Below you'll find lattice parameter c and mean nearest-neighbour distance for 7 crystals of the NiAs type. These are calculated values. I used GPAW 26.7.0 with revPBE.

| crystal | c (Å) | mean nearest-neighbour distance (Å) |
|---|---|---|
| HfN | 5.48 | 2.287 |
| HfC | 5.79 | 2.386 |
| TaCu | 4.72 | 2.491 |
| ZrS | 7.09 | 2.650 |
| IrSn | 5.67 | 2.730 |
| ZrSe | 7.47 | 2.768 |
| ZrTe | 7.95 | 2.941 |

Crystals with a larger mean nearest-neighbour distance mostly have a larger lattice parameter c as well. It's a tendency, not a rule. TaCu and HfN go against this. TaCu has the larger mean nearest-neighbour distance of the two (2.491 Å against 2.287 Å), but its lattice parameter c is smaller: 4.72 Å against 5.48 Å.